Calculated volume per atom and maximum zone-centre phonon frequency without LO shift (method PBEsol, code VASP 6.6.1) are tabulated for 17 crystals that contain cadmium. The mean atomic mass is not a result of the calculations. It follows from the formula.

| crystal | structure | volume per atom (Å³) | mean atomic mass (u) | max. phonon at Γ, no LO shift (cm⁻¹) |
|---|---|---|---|---|
| CdHg2Te3 | P3m1 | 34.5 | 149 | 147 |
| NaCdSb | Pnma | 26.3 | 86 | 154 |
| Cd3PbSe4 | Amm2 | 30.7 | 108 | 176 |
| CdHgAsBr | R3m | 30.8 | 117 | 196 |
| MnCdSe2 | P3m1 | 26.4 | 81 | 213 |
| Zn2CdTe2Se | P3m1 | 28.0 | 96 | 215 |
| Cs2Cd2Br3Cl3 | R-3m | 30.6 | 84 | 250 |
| NaCdSi | P4/nmm | 22.5 | 54 | 251 |
| K2CdHgCl6 | P4/mmm | 28.1 | 60 | 255 |
| MgZnCd2Se4 | R3m | 26.2 | 79 | 301 |
| ZnCd3Se2S2 | P3m1 | 25.0 | 78 | 314 |
| Zn2Cd2TeS3 | P3m1 | 24.0 | 72 | 322 |
| Al2CdTe4 | I-4 | 31.7 | 97 | 327 |
| CdAu2SiS4 | I-42m | 21.3 | 83 | 472 |
| MgCdNF | P3m1 | 15.3 | 42 | 562 |
| MgCd2O3 | P3m1 | 14.8 | 50 | 572 |
| CdWN2 | P6_3/mmc | 11.3 | 81 | 657 |

- Of all entries, the maximum zone-centre phonon frequency without LO shift is highest for CdWN2, at 657 cm⁻¹, and lowest for CdHg2Te3, at 147 cm⁻¹.
- A larger volume per atom mostly goes with a lower maximum zone-centre phonon frequency without LO shift.
- Al2CdTe4 has a larger volume per atom than NaCdSb, 31.7 Å³ against 26.3 Å³, but a higher maximum zone-centre phonon frequency without LO shift, 327 cm⁻¹ against 154 cm⁻¹. This runs against the trend.